# Films with (11-20) faces: calculated ionisation energy and band gap

We calculated ionisation energy and band gap for 11 films with (11-20) faces. The method was r2SCAN+D3(BJ), and the program was VASP 6.6.1. The crystal structures were relaxed beforehand with PBE.

| crystal | crystal structure | film | ionisation energy (eV) | band gap (eV) |
|---|---|---|---|---|
| Li4BrCl3(11-20) | R-3m | 9.3 Å | 6.67 | 5.34 |
| Mg2SeS(11-20) | P3m1 | 12.5 Å | 6.65 | 3.62 |
| MgO(11-20) | P6_3/mmc | 8.8 Å | 5.54 | 3.60 |
| MgCd4Se5(11-20) | R3m | 6.5 Å | 5.99 | 2.04 |
| Al2Ga3P5(11-20) | R3m | 7.8 Å | 5.79 | 1.61 |
| CdS(11-20) | NiAs type | 15.3 Å | 6.27 | 1.49 |
| HgCdSe2(11-20) | – | 9 Å, Se at the surface | 5.93 | 1.35 |
| In2AsP(11-20) | R3m | 8.6 Å | 5.32 | 1.30 |
| AlGa4Sb5(11-20) | R3m | 4.4 Å | 5.11 | 1.24 |
| Li3As(11-20) | P6/mmm | 11.3 Å | 4.10 | 1.15 |
| AlInSbP(11-20) | P3m1 | 8.5 Å | 5.07 | 1.14 |

Crystals with a larger band gap mostly have a higher ionisation energy as well. MgO(11-20) and CdS(11-20) go against the tendency. The band gap is larger for MgO(11-20), at 3.60 eV against 1.49 eV. Its ionisation energy is still lower, at 5.54 eV against 6.27 eV.